### Results for crystals of the CsCl type that contain copper: formation energy and Poisson's ratio

Here we collect 6 crystals of the CsCl type that contain copper and their formation energy and Poisson's ratio. Every value was calculated with PBEsol, using Quantum ESPRESSO 7.5.

```
crystal	formation energy (eV/atom)	Poisson's ratio
ScCu	-0.280	0.3093
YCu	-0.227	0.2938
ZrCu	-0.118	0.4008
CuPd	-0.114	0.3684
HfCu	-0.105	0.4163
ZnCu	-0.102	0.3743
```

There is a rough trend that the Poisson's ratio is higher where the formation energy is higher. The trend breaks for YCu and ScCu. YCu has a formation energy of −0.227 eV/atom and ScCu one of −0.280 eV/atom, yet the Poisson's ratio is 0.2938 for YCu and 0.3093 for ScCu, so lower for YCu. ZnCu comes out with the highest formation energy, at −0.102 eV/atom, while ScCu has the lowest formation energy, at −0.280 eV/atom.